# Change in volume per atom, maximum gap near the Fermi level and distance to the site's neighbours for point defects in crystals that contain zirconium

The table lists 13 point defects in crystals that contain zirconium. For each, it gives the change in volume per atom, maximum gap near the Fermi level and distance to the site's neighbours. The values were calculated with PBEsol in VASP.

\begin{tabular}{lrrrrr}
\hline
crystal & crystal structure & defect & change in volume (\%) & max. gap near the Fermi level (eV) & mean distance to neighbours (Å) \\
\hline
ZrTiPb2O6 & P4mm & Al-doped, cell of 30 atoms & -0.28 & 2.3 & 1.8189 \\
ZrSn3O8 & Immm & Ti-doped, cell of 24 atoms & -1.89 & 1.9 & 1.9932 \\
BaSrZrTiO6 & F-43m & 8.33\% N & 0.66 & 1.3 & 2.0678 \\
Li4ZrTiO6 & C2 & 25\% Mg & 1.53 & 3.3 & 2.0921 \\
Zr2TiGeO8 & Cm & 4.17\% N & 0.33 & 2.0 & 2.0956 \\
ZrHfO4 & P-4m2 & In-doped, cell of 24 atoms & 1.76 & 3.9 & 2.1161 \\
Zr2HfTiO8 & P-42m & V-doped, cell of 24 atoms & -1.97 & 1.7 & 2.1600 \\
BaZrO3 & cubic perovskite & Bi-doped, cell of 40 atoms & 1.36 & 1.0 & 2.1947 \\
BaSrZr2O6 & Imm2 & 8.33\% F & 0.97 & 3.6 & 2.2066 \\
ZrTiO4 & P2/c & Bi-doped, cell of 24 atoms & 3.88 & 2.1 & 2.3336 \\
Ba3Zr2O7 & I4/mmm & 7.14\% Cl & 3.63 & 3.2 & 2.5200 \\
Zr3HfO8 & Amm2 & 12.5\% N & 2.54 & 1.7 & 2.5398 \\
ZrPtSi & half-Heusler & Sb-doped, cell of 24 atoms & 1.91 & 1.3 & 2.7160 \\
\hline
\end{tabular}

Of all the crystals, Bi-doped ZrTiO4 reached the largest change in volume per atom: 3.88 %. V-doped Zr2HfTiO8 had the smallest change in volume per atom: -1.97 %. Change in volume per atom and distance to the site's neighbours tended to rise together. A larger change in volume per atom usually came with a larger distance to the site's neighbours. Compare BaSrZrTiO6 with 8.33% N with V-doped Zr2HfTiO8. The change in volume per atom of BaSrZrTiO6 with 8.33% N was 0.66 %, that of V-doped Zr2HfTiO8 was -1.97 %. The distance to the site's neighbours came to 2.0678 Å and 2.1600 Å. So the distance to the site's neighbours of BaSrZrTiO6 with 8.33% N was smaller, against the tendency.